Using the unnamed code with PBEsol, we calculated the basal-plane Drude plasma energy and phonon-limited resistivity at 300 K of 11 crystals that contain vanadium. Here are the numbers.

\begin{tabular}{lrrr}
\hline
crystal & structure & basal-plane Drude plasma energy (eV) & resistivity from phonons at 300 K (μΩ cm) \\
\hline
HfV2C3 & P-3m1 & 3.915 & 63 \\
VWGe4 & P4/mmm & 4.013 & 20 \\
VMoC2 & P-3m1 & 5.058 & 34 \\
HfTaVC2 & R3m & 2.670 & 51 \\
VMoN & I4\_1md & 3.465 & 32 \\
V2Sn & I4/mmm & 3.858 & 22 \\
Ta2V & I4/mmm & 7.617 & 23 \\
Ta2VN3 & P-6 & 2.806 & 18 \\
TiVCN & R3m & 5.499 & 30 \\
VMoC & P3m1 & 4.881 & 11 \\
TiTaVN3 & P-6 & 2.778 & 26 \\
\hline
\end{tabular}

The basal-plane Drude plasma energy does not follow the phonon-limited resistivity at 300 K in any obvious way here. Of all the crystals listed, HfV2C3 has the highest phonon-limited resistivity at 300 K at 63 μΩ cm, while VMoC has the lowest at 11 μΩ cm. If we take only the 5 crystals that contain carbon, the mean phonon-limited resistivity at 300 K is 38 μΩ cm. For the rest it is 24 μΩ cm.